## Volume per atom and formation energy for a set of crystals of space group Cc

Listed here are 13 crystals of space group Cc together with their volume per atom and formation energy. The calculations used PET-OMAD-S as implemented in UPET 0.3.1. The mean atomic mass follows directly from each formula and is not a result of the calculations.

| crystal | mean atomic mass (u) | volume per atom (Å³) | formation energy (eV/atom) |
|---|---|---|---|
| AlGa2As3 | 65.20 | 22.80 | −0.35 |
| Ga2Te3 | 104.45 | 30.51 | −0.27 |
| ZrSi2N4 | 29.06 | 10.72 | −1.24 |
| Pb4TeS3 | 131.57 | 27.53 | −0.48 |
| HfSi2N4 | 41.53 | 10.60 | −1.27 |
| CuGe2As3 | 72.26 | 21.82 | −0.02 |
| BaSbCl | 98.18 | 35.93 | −1.07 |
| PdPtSiGe | 100.55 | 15.35 | −0.61 |
| ZnSnAsP | 72.50 | 23.59 | −0.16 |
| Si2PbN4 | 45.63 | 11.86 | −0.27 |
| TaNb2P3 | 76.61 | 15.53 | −1.08 |
| CdAg2SnTe3S | 107.71 | 30.33 | −0.18 |
| Sr2Hf2Pb2Bi | 165.09 | 29.17 | −0.28 |

Crystals with a larger volume per atom mostly have a higher mean atomic mass as well. Compare BaSbCl with Pb4TeS3. BaSbCl has the larger volume per atom, 35.93 Å³ against 27.53 Å³, and still its mean atomic mass of 98.18 u is lower than the 131.57 u of Pb4TeS3.

AlGa2As3 and PdPtSiGe are another exception. AlGa2As3 has the larger volume per atom (22.80 Å³ against 15.35 Å³), yet its mean atomic mass is lower, at 65.20 u compared with 100.55 u. For the 4 entries that contain silicon, the mean volume per atom comes to 12.13 Å³, while the rest come to 26.36 Å³.

These results say nothing about whether every crystal here can be made. Some are known only on paper.